## Properties of crystals of space group P-6m2: c-axis Drude plasma energy, product of resistivity and mean free path, volume per atom and electron–phonon coupling constant

For each of 11 crystals of space group P-6m2, the table records the c-axis Drude plasma energy, product of resistivity and mean free path, volume per atom and electron–phonon coupling constant as calculated with PBEsol in the unnamed code.

| crystal | c-axis Drude plasma energy (eV) | resistivity × mean free path (×10⁻¹⁶ Ω m²) | volume per atom (Å³) | electron–phonon coupling λ |
|---|---|---|---|---|
| PtRh3 | 7.88 | 4.165 | 14.0 | 0.52 |
| Pd3Pt | 5.06 | 4.521 | 14.7 | 0.60 |
| Ru5Mo | 6.68 | 5.503 | 13.7 | 0.60 |
| PtRu3 | 5.04 | 6.232 | 13.8 | 0.38 |
| Au3Pt | 6.54 | 9.040 | 16.5 | 0.23 |
| InCu2Sn | 6.88 | 9.387 | 18.1 | 0.33 |
| TiW2N3 | 3.37 | 12.286 | 9.8 | 0.60 |
| HfTiN2 | 5.81 | 14.503 | 10.4 | 0.34 |
| ZrVC2 | 4.98 | 17.648 | 12.7 | 0.30 |
| Nb2SiC | 2.56 | 18.229 | 13.6 | 0.44 |
| SrCdGe | 2.76 | 26.554 | 27.0 | 0.57 |

In this table the largest product of resistivity and mean free path belongs to SrCdGe (26.554 ×10⁻¹⁶ Ω m²) and the smallest to PtRh3 (4.165 ×10⁻¹⁶ Ω m²). On the whole, the product of resistivity and mean free path is smaller where the c-axis Drude plasma energy is higher. Compared with Pd3Pt, InCu2Sn has the higher c-axis Drude plasma energy (6.88 eV against 5.06 eV) and yet the larger product of resistivity and mean free path (9.387 ×10⁻¹⁶ Ω m² against 4.521 ×10⁻¹⁶ Ω m²).